# Calculated elastic constant C12, elastic constant C44 and Poisson's ratio for crystals that contain oxygen

For 13 crystals that contain oxygen, the table gives elastic constant C12, elastic constant C44 and Poisson's ratio. Everything in it was computed with SevenNet-0+D3(BJ) in SevenNet 0.13.0. The mean atomic mass isn't a calculated result. It follows directly from the formula.

```
crystal,structure,C12 (GPa),C44 (GPa),Poisson's ratio,mean atomic mass (u)
Sc3BiO6,R3,131.35,61.8,0.319,44
ScGaCu2O4,P-3m1,79.62,12.8,0.380,38
Cd4SiSnO8,F-43m,110.05,35.8,0.375,52
MgZnSi2O6,R3,133.99,62.4,0.269,24
In2CdO4,spinel,117.89,51.5,0.369,58
Al3InO6,R3,155.69,91.1,0.284,29
LiInO2,P4_12_12,61.03,24.2,0.354,38
ScAlO3,R3c,169.34,101.3,0.283,24
MgTiO3,R3c,126.80,64.1,0.310,24
Zn2SiSnO6,R3,162.39,19.3,0.386,37
Ba2AgSbO6,I4/m,72.47,24.1,0.341,60
LaZnSbO,P4/nmm,61.71,24.6,0.327,86
Sc2CdO4,spinel,117.31,64.3,0.341,38
```

The highest Poisson's ratio here belongs to Zn2SiSnO6, at 0.386. The lowest Poisson's ratio belongs to MgZnSi2O6, at 0.269. Crystals with a higher Poisson's ratio mostly have a lower elastic constant C44, though not in every case. Cd4SiSnO8 doesn't fit that tendency. Its Poisson's ratio is higher than that of Ba2AgSbO6 (0.375 against 0.341), yet its elastic constant C44 is higher (35.8 GPa against 24.1 GPa). Split the table by whether the crystals contain cadmium: the 3 that do average 0.362 in Poisson's ratio, the others 0.325.

Calculations of this kind can't show whether all of these crystals can be made. A few of them exist only on paper so far.